## Energy above the bulk and band gap for a set of sheets that contain sulfur

Calculations with r2SCAN+D3(BJ) in GPAW supply the energy above the bulk and band gap of 9 sheets that contain sulfur, and these values make up the table below.

```
crystal             form  energy above the bulk (J/m²)  band gap (eV)
ZrSn3S8         2 layers                          0.32            1.1
GaIn5Se4S2      2 layers                          0.27            1.5
ReMo2Se3S3      2 layers                          0.45            0.0
TaMoS4      single layer                          0.46            0.0
Nb2PdSe3S3  single layer                          0.44            0.0
ZrSeS2      single layer                          0.34            1.2
TaSnSeS3        2 layers                          0.34            0.0
GeSn2Se5S       2 layers                          0.32            0.7
HfPt3Se5S3      2 layers                          0.40            0.7
```

The energy above the bulk ranges from 0.27 J/m² for GaIn5Se4S2 to 0.46 J/m² for TaMoS4. In most cases, the crystals whose band gap is larger are those whose energy above the bulk is lower.

Consider, as a counterexample, ZrSeS2 and GeSn2Se5S. The band gap is 1.2 eV for ZrSeS2 and 0.7 eV for GeSn2Se5S, whereas the energy above the bulk is 0.34 J/m² and 0.32 J/m², so the energy above the bulk of ZrSeS2 is higher despite its larger band gap. Averaged over the 3 crystals that contain tin, the energy above the bulk is 0.33 J/m². For the remaining crystals the mean is 0.39 J/m².